# Computed ionisation energy, surface energy, minimum direct gap and mean nearest-neighbour distance for a set of films with (010) faces

The table below lists the ionisation energy, surface energy, minimum direct gap and mean nearest-neighbour distance of 13 films with (010) faces. All values were calculated with PBEsol using the unnamed plane-wave code.

\begin{tabular}{lrrrrrr}
\hline
crystal & crystal structure & film & ionisation energy (eV) & surface energy (J/m²) & minimum direct gap (eV) & mean nearest-neighbour distance (Å) \\
\hline
SrN6(010) & Fddd & 5.7 Å & 5.8 & 0.3 & 4.0 & 1.374 \\
SiO2(010) & Pna2\_1 & 7.0 Å & 8.0 & 2.0 & 3.7 & 1.583 \\
NbAlO4(010) & Pnc2 & 6.9 Å & 7.6 & 1.8 & 2.8 & 1.826 \\
NbGaO4(010) & P2/c & 11.1 Å & 7.4 & 1.1 & 2.7 & 1.891 \\
Na2HfZnO4(010) & C2/m & 7.8 Å & 4.1 & 1.5 & 1.8 & 2.072 \\
CaZrS3(010) & Pnma & 5.5 Å & 6.1 & 1.0 & 1.7 & 2.453 \\
Mg6Se5S(010) & C2/m & 17.2 Å & 4.9 & 0.8 & 1.1 & 2.625 \\
Zn4CdTeSe4(010) & Imm2 & 8.2 Å & 5.0 & 0.4 & 1.1 & 2.445 \\
In4Te3O3(010) & Cm & 8.3 Å & 5.5 & 0.4 & 0.9 & 2.309 \\
SnPb4Se5(010) & R-3m & 8.6 Å & 4.5 & 0.4 & 0.8 & 2.826 \\
CaAgSb(010) & Pnma & 4.6 Å & 4.0 & 0.8 & 0.5 & 2.824 \\
In2O3(010) & Pbcn & 8.3 Å & 6.4 & 1.4 & 0.4 & 2.104 \\
LaSi(010) & Pnma & 4.0 Å & 2.7 & 1.0 & 0.4 & 2.674 \\
\hline
\end{tabular}

The ionisation energy of SiO2(010), 8.0 eV, is the highest in the table, while that of LaSi(010), 2.7 eV, is the lowest. If we compare the ionisation energy with the mean nearest-neighbour distance, we see a general tendency for a higher ionisation energy to come with a smaller mean nearest-neighbour distance. CaZrS3(010) and Na2HfZnO4(010) are one example that goes against this tendency. CaZrS3(010) has the higher ionisation energy (6.1 eV against 4.1 eV), but its mean nearest-neighbour distance is larger: 2.453 Å against 2.072 Å. The 6 crystals that contain oxygen have a mean ionisation energy of 6.5 eV, while the others average 4.7 eV.